The table below lists the surface energy, band gap and mean nearest-neighbour distance of 17 films with (11-20) faces, all calculated with r2SCAN+rVV10 in the unnamed code.

| crystal | crystal structure | film | surface energy (J/m²) | band gap (eV) | mean nearest-neighbour distance (Å) |
|---|---|---|---|---|---|
| LiOsO3(11-20) | R-3c | 5.1 Å | 1.62 | 0.00 | 1.862 |
| InCuO2(11-20) | P6_3/mmc | 5.0 Å | 1.26 | 0.47 | 1.878 |
| BaNiF6(11-20) | R-3m | 7.3 Å | 0.40 | 2.17 | 1.891 |
| MgZnO2(11-20) | R3m | 8.1 Å | 1.49 | 2.26 | 1.914 |
| Al2PN(11-20) | P3m1 | 7.0 Å | 0.59 | 1.94 | 1.956 |
| WMoN2(11-20) | P3m1 | 7.3 Å | 1.69 | 0.00 | 1.981 |
| K2PtC2(11-20) | P-3m1 | 10.4 Å | 0.48 | 0.74 | 2.023 |
| TaWC(11-20) | P3m1 | 6.1 Å | 4.00 | 0.00 | 2.088 |
| NaBiO3(11-20) | R-3 | 11.2 Å | 1.17 | 1.32 | 2.112 |
| LaY3O6(11-20) | P3m1 | 5.6 Å | 1.63 | 2.97 | 2.193 |
| ZnS(11-20) | wurtzite | 3.8 Å | 0.54 | 3.61 | 2.242 |
| Ta2BP(11-20) | R-3m | 8.3 Å | 2.89 | 0.00 | 2.275 |
| Al4SbAsP2(11-20) | R3m | 10.0 Å | 0.87 | 0.70 | 2.393 |
| Al3Ni2(11-20) | P-3m1 | 6.0 Å | 2.06 | 0.00 | 2.395 |
| ZnInAsTe(11-20) | R3m | 4.3 Å | 0.48 | 1.96 | 2.489 |
| Cs2TiBr3Cl3(11-20) | R3m | 7.4 Å | 0.19 | 2.16 | 2.667 |
| ThAl2(11-20) | P6/mmm | 8.8 Å | 1.71 | 0.00 | 2.799 |

As a rule, though not always, a crystal with a larger band gap has a lower surface energy. An exception is found in LaY3O6(11-20) and K2PtC2(11-20), where the crystal with the larger band gap, LaY3O6(11-20) (2.97 eV against 0.74 eV), has the higher surface energy, 1.63 J/m² against 0.48 J/m². The highest surface energy in the table belongs to TaWC(11-20) (4.00 J/m²), the lowest to Cs2TiBr3Cl3(11-20) (0.19 J/m²).